### Results for crystals that contain fluorine: volumes per atom

This table holds calculated volumes per atom for 9 crystals that contain fluorine. The calculations were done in VASP at the PBE level. The mean atomic mass column needs no calculation, since it follows from the formula alone.

| crystal | structure | volume per atom (Å³) | mean atomic mass (u) |
|---|---|---|---|
| EuSiF | P4/mmm | 26.6 | 66 |
| TlF | rock salt | 22.9 | 112 |
| TeF3 | P4/mmm | 22.6 | 46 |
| Tm2GeF2 | P-1 | 19.1 | 90 |
| LiZn3F2 | R-3m | 18.5 | 40 |
| Al3Si2F | P-3m1 | 16.8 | 26 |
| Co4F | P6/mmm | 14.7 | 51 |
| NaHF2 | R-3m | 12.3 | 15 |
| Li2F | I4_1/amd | 9.6 | 11 |

Crystals with a higher mean atomic mass mostly have a larger volume per atom as well. Compare Co4F with LiZn3F2. The mean atomic mass of Co4F is higher (51 u against 40 u), while its volume per atom is smaller (14.7 Å³ against 18.5 Å³), contrary to the tendency.